**Formation energy, density and mean nearest-neighbour distance of crystals of two elements**

The table holds 9 crystals of two elements. It lists their formation energy, density and mean nearest-neighbour distance. MACE was used to compute these with MACE-MPA-0. The mean atomic mass is not a calculated result. It follows from the formula.

| crystal | structure | formation energy (eV/atom) | density (g/cm³) | mean atomic mass (u) | mean nearest-neighbour distance (Å) |
|---|---|---|---|---|---|
| Si7C | Cm | 0.19 | 2.4 | 26.08 | 2.1543 |
| Si5Sn | P-6m2 | 0.10 | 3.1 | 43.19 | 2.4131 |
| Al3Cu4 | R-3m | -0.01 | 5.8 | 47.88 | 2.5894 |
| V3N | P-6m2 | -0.46 | 6.0 | 41.71 | 2.2252 |
| Nb3C2 | P6_3/mmc | -0.38 | 7.4 | 60.55 | 2.1768 |
| CoB | Pnma | -0.36 | 7.5 | 34.87 | 1.9681 |
| NiCu9 | P-6m2 | 0.01 | 8.8 | 63.06 | 2.5496 |
| Ni6Pd | R-3 | 0.03 | 9.4 | 65.51 | 2.4904 |
| Hf5Te4 | I4/m | -0.68 | 10.5 | 155.87 | 2.9422 |

The highest density belongs to Hf5Te4, with 10.5 g/cm³. The lowest belongs to Si7C, with 2.4 g/cm³. The density mostly grows with the mean atomic mass. A few crystals may break this pattern. Al3Cu4 and CoB go against this tendency. Al3Cu4 has the higher mean atomic mass, 47.88 u against 34.87 u. Yet its density is lower, 5.8 g/cm³ against 7.5 g/cm³. The atoms of Al3Cu4 are heavier than those of CoB. Yet Al3Cu4 is the less dense of the two. Its atoms take up more room, with 13.764 Å³ per atom against 7.758 Å³. Density is the mean atomic mass over the volume per atom. So the larger volume explains the result.